Mean nearest-neighbour distance and Young's modulus calculated for crystals of four elements

For 11 crystals of four elements, the mean nearest-neighbour distance and Young's modulus were computed at the PET-MAD-S 1.6 level with UPET 0.3.1. The results are collected in the table.

| crystal | structure | mean nearest-neighbour distance (Å) | Young's modulus (GPa) |
|---|---|---|---|
| HfTa2Nb2C5 | R-3m | 2.2406 | 393.1 |
| AlGaPN | Pm | 2.0400 | 163.5 |
| Al12SbAsP10 | Amm2 | 2.3853 | 111.7 |
| Al3GaInP5 | Imm2 | 2.3903 | 110.5 |
| Si3Ge5SnPb | P1 | 2.4628 | 94.1 |
| LuAl2GaS6 | R3 | 2.4083 | 90.4 |
| CsY2CuS4 | Cmcm | 2.6220 | 86.0 |
| Cd4Ge3SnAs8 | C2 | 2.5068 | 71.4 |
| Mg2Zn3Se2S3 | R3m | 2.3962 | 67.6 |
| MgCd3SeS3 | Pm | 2.5175 | 46.0 |
| Cs2SnPbI6 | P4/mmm | 3.3922 | 19.4 |

- The Young's modulus is mostly lower where the mean nearest-neighbour distance is larger.
- An exception is formed by Si3Ge5SnPb and Mg2Zn3Se2S3: the mean nearest-neighbour distance of Si3Ge5SnPb (2.4628 Å) is larger than that of Mg2Zn3Se2S3 (2.3962 Å), yet its Young's modulus (94.1 GPa) is higher than that of Mg2Zn3Se2S3 (67.6 GPa).
- Among the crystals listed, HfTa2Nb2C5 has the highest Young's modulus, at 393.1 GPa, and Cs2SnPbI6 the lowest, at 19.4 GPa.